**Table of maximum atomic spin moment and gap between filled and empty levels for point defects in crystals that contain oxygen**

For this part of the report, 10 point defects in crystals that contain oxygen were calculated with revPBE in Quantum ESPRESSO, and their maximum atomic spin moment and gap between filled and empty levels are given in the table. For the geometry, structures that had previously been relaxed with PBE were used.

<table>
<tr><th>crystal</th><th>crystal structure</th><th>defect</th><th>max. spin moment of an atom (μB)</th><th>gap between filled and empty levels (eV)</th></tr>
<tr><td>NaTi2BiO6</td><td>C2/m</td><td>F-doped, cell of 30 atoms</td><td>0.11</td><td>0.4</td></tr>
<tr><td>Y2TaNbO8</td><td>C2</td><td>Hf-doped, cell of 24 atoms</td><td>0.18</td><td>0.0</td></tr>
<tr><td>SnSiO4</td><td>C222_1</td><td>Sb-doped, cell of 24 atoms</td><td>0.20</td><td>0.6</td></tr>
<tr><td>SiGeN2O</td><td>Cm</td><td>25% Bi</td><td>0.25</td><td>0.3</td></tr>
<tr><td>Mg4SiGeO8</td><td>P3m1</td><td>Mg vacancy (site 2 of 2), cell of 27 atoms</td><td>0.28</td><td>0.0</td></tr>
<tr><td>Mg2NbAlO6</td><td>R3</td><td>25% Au</td><td>0.42</td><td>0.0</td></tr>
<tr><td>ScAlGa2O6</td><td>R3</td><td>Ga vacancy (site 1 of 2), cell of 39 atoms</td><td>0.42</td><td>0.0</td></tr>
<tr><td>Si3GeO8</td><td>C2</td><td>12.5% N</td><td>0.56</td><td>1.2</td></tr>
<tr><td>MgSO4</td><td>Cmcm</td><td>25% Cu</td><td>0.65</td><td>0.1</td></tr>
<tr><td>NiO</td><td>R-3m</td><td>Au-doped, −3% biaxial strain in the (0001) plane, cell of 28 atoms</td><td>1.33</td><td>0.0</td></tr>
</table>

No clear relation between gap between filled and empty levels and maximum atomic spin moment could be seen in this table. Splitting the table into the 4 crystals that contain silicon and the rest gave a mean gap between filled and empty levels of 0.5 eV for the first group and 0.1 eV for the second.